Table of maximum atomic spin moment and gap between filled and empty levels for point defects in crystals that contain oxygen

The maximum atomic spin moment and gap between filled and empty levels in this table come from WC calculations in SIESTA 5.4.2 and cover 10 point defects in crystals that contain oxygen. Structure relaxation was done earlier with PBE, and I kept those structures here.

```
crystal,crystal structure,defect,max. spin moment of an atom (μB),gap between filled and empty levels (eV)
ZnGa2O4,spinel,"Ga vacancy, cell of 27 atoms",0.434,0.00
Hf3TiO8,C222,"Hf vacancy (site 2 of 2), cell of 35 atoms",0.723,0.00
MgZn2O3,P6_3mc,"Mn-doped, cell of 36 atoms",4.463,0.00
Cd2SeSO8,Pm,"Cd vacancy (site 2 of 2), cell of 23 atoms",0.435,0.00
La2O3,P-3m1,"Ba-doped, cell of 30 atoms",0.089,0.00
MgZnO2,P-4m2,12.5% Au,0.325,0.12
HfTiO4,I-4m2,"Bi-doped, cell of 30 atoms",0.156,0.14
ZrHfO4,Pban,"Hf vacancy, cell of 23 atoms",0.695,0.21
Mg2As2O7,C2/m,"Si-doped, cell of 33 atoms",0.395,0.24
LiCrO2,C2/m,"O vacancy, cell of 31 atoms",2.907,1.23
```

Maximum atomic spin moment does not follow gap between filled and empty levels in any obvious way in these data.